# Minimum optical phonon frequency, density and transverse speed of sound of crystals that contain aluminium

For 12 crystals that contain aluminium, the minimum optical phonon frequency, density and transverse speed of sound given below were obtained from MEAM calculations performed with LAMMPS. The mean atomic mass was obtained from the formula and not from the calculations.

| crystal | structure | min. optical phonon at Γ (cm⁻¹) | mean atomic mass (u) | density (g/cm³) | transverse speed of sound (km/s) |
|---|---|---|---|---|---|
| AlPd8 | I4/mmm | 96 | 97.6 | 11.31 | 2.008 |
| Al2CoNi | P2_1 | 129 | 42.9 | 5.72 | 3.054 |
| Al3Co | P-6m2 | 105 | 35.0 | 3.91 | 3.071 |
| MgAl | R-3m | 160 | 25.6 | 2.14 | 3.322 |
| Al7Co | P2/m | 98 | 31.0 | 3.36 | 3.379 |
| Al6Co | Immm | 103 | 31.5 | 3.48 | 3.385 |
| TiAl4Ni | Amm2 | 144 | 35.7 | 3.95 | 3.503 |
| Al5CoNi4 | P4/mmm | 96 | 42.9 | 5.98 | 3.617 |
| Al2CoNi | Pmma | 101 | 42.9 | 6.01 | 3.712 |
| Al3Co | Cu3Au type | 190 | 35.0 | 4.20 | 3.770 |
| AlN | wurtzite | 195 | 20.5 | 3.26 | 4.640 |
| AlN | NiAs type | 175 | 20.5 | 3.80 | 6.196 |

As a rule, though not without exceptions, crystals whose minimum optical phonon frequency is higher have a lower mean atomic mass. One departure from the trend involves Al2CoNi (P2_1) and Al7Co: Al2CoNi (P2_1) has the higher minimum optical phonon frequency of the two (129 cm⁻¹ versus 98 cm⁻¹) but the higher mean atomic mass (42.9 u versus 31.0 u). For the 7 crystals that contain cobalt, the mean minimum optical phonon frequency amounts to 117 cm⁻¹. The remaining crystals average 154 cm⁻¹.